Using SevenNet-0 within SevenNet, we calculated the longitudinal speed of sound, density and Young's modulus of 12 crystals that contain selenium. The results are collected in the table.

```
crystal,structure,longitudinal speed of sound (km/s),density (g/cm³),Young's modulus (GPa)
HgSnTeSe,Ima2,1.898,7.284,14.36
Hg2SeS,Cm,2.824,7.348,29.32
In2Ag2Se3S,C2,3.331,5.277,30.85
ZnCd3Te2Se2,Cmm2,3.245,5.411,33.60
TiCu4GeSe6,Cm,3.713,5.274,35.41
AlGa2Ag3Se6,C2,3.522,5.200,36.62
Al2GaAg3Se6,C2,3.662,4.995,39.14
SnPb2Te2Se,Imm2,2.807,7.209,43.87
Zr2HfTiSe8,P-4m2,4.429,6.199,50.52
Pb4Se3S,Pm-3m,3.013,7.769,51.83
Mg5Se2S3,Cm,5.491,2.536,52.02
Ti4TeSe3,P-6m2,4.791,6.352,114.24
```

The density ranges from 2.536 g/cm³ for Mg5Se2S3 to 7.769 g/cm³ for Pb4Se3S. A higher longitudinal speed of sound is, for the most part, accompanied by a lower density. One departure from the trend concerns Ti4TeSe3 and AlGa2Ag3Se6: the longitudinal speed of sound of Ti4TeSe3 is higher (4.791 km/s versus 3.522 km/s), yet its density (6.352 g/cm³) is higher than that of AlGa2Ag3Se6 (5.200 g/cm³).